Results for crystals of space group P1 that contain nitrogen: band gap, lattice parameter b and density

For 10 crystals of space group P1 that contain nitrogen, the band gap, lattice parameter b and density were calculated with PBE using VASP. The results are tabulated below. The densities from PBE were likely slightly too low, since this method usually gives volumes slightly larger than measured.

| crystal | band gap (eV) | b (Å) | density (g/cm³) |
|---|---|---|---|
| Al4Ga3InN8 | 2.2 | 6.130 | 4.84 |
| Sc2AlIn3N6 | 1.7 | 6.028 | 5.19 |
| Si2Ge3SnN8 | 1.8 | 5.947 | 5.17 |
| Mg4Zr2SiSnN8 | 2.3 | 5.910 | 4.17 |
| Sc2Al3InN6 | 2.7 | 5.805 | 4.04 |
| Zr2Zn4SiGeN8 | 2.2 | 5.759 | 5.44 |
| ZrZn4SiGeSnN8 | 1.6 | 5.695 | 5.68 |
| Ga2In2SbN3 | 0.0 | 5.684 | 5.97 |
| SiGeN2O | 3.5 | 5.671 | 3.64 |
| Mg3ZnSi4N8 | 3.6 | 5.301 | 3.50 |

Crystals with a larger band gap mostly had a lower density. Zr2Zn4SiGeN8 and Si2Ge3SnN8 were one exception. Although Zr2Zn4SiGeN8 had the larger band gap (2.2 eV, against 1.8 eV for Si2Ge3SnN8), its density of 5.44 g/cm³ was higher than the 5.17 g/cm³ of Si2Ge3SnN8. Mg3ZnSi4N8 came out with the largest band gap (3.6 eV), while Ga2In2SbN3 had the smallest band gap (0.0 eV).